### Calculation of density, formation energy and mean nearest-neighbour distance for crystals of space group Pmc2_1

This table contains 8 crystals of space group Pmc2_1. Their density, formation energy and mean nearest-neighbour distance were computed in SevenNet with SevenNet-0.

```
crystal     density (g/cm³)  formation energy (eV/atom)  mean nearest-neighbour distance (Å)
VWSi2                 8.759                      -0.369                                 2.45
Al2FeCo               5.806                      -0.432                                 2.46
Co4Si3Ge              6.745                      -0.485                                 2.32
HfWSi2               11.073                      -0.503                                 2.58
ZrWSi2                8.553                      -0.523                                 2.58
TiWSi2                8.234                      -0.552                                 2.53
TiCo2MoSi2            6.834                      -0.736                                 2.38
MgZn3O4               4.774                      -1.772                                 2.00
```

The highest density in the table is found for HfWSi2 (11.073 g/cm³), the lowest for MgZn3O4 (4.774 g/cm³). Crystals with a larger mean nearest-neighbour distance tend to have a higher density as well. An exception is found in Al2FeCo and TiCo2MoSi2: the mean nearest-neighbour distance of Al2FeCo is larger (2.46 Å against 2.38 Å), yet its density is lower (5.806 g/cm³ against 6.834 g/cm³). A deviation of the same kind is observed for TiWSi2 relative to VWSi2. The mean nearest-neighbour distance of TiWSi2 is larger, at 2.53 Å against 2.45 Å, but a lower density is obtained for it (8.234 g/cm³ against 8.759 g/cm³). The density is seen to rise at every step of the series TiWSi2 8.234 g/cm³, ZrWSi2 8.553 g/cm³, HfWSi2 11.073 g/cm³, in which a single element is replaced by the next one down its group. Among the crystals, 4 contain tungsten. Their mean density is 9.155 g/cm³, against 6.040 g/cm³ for the remainder.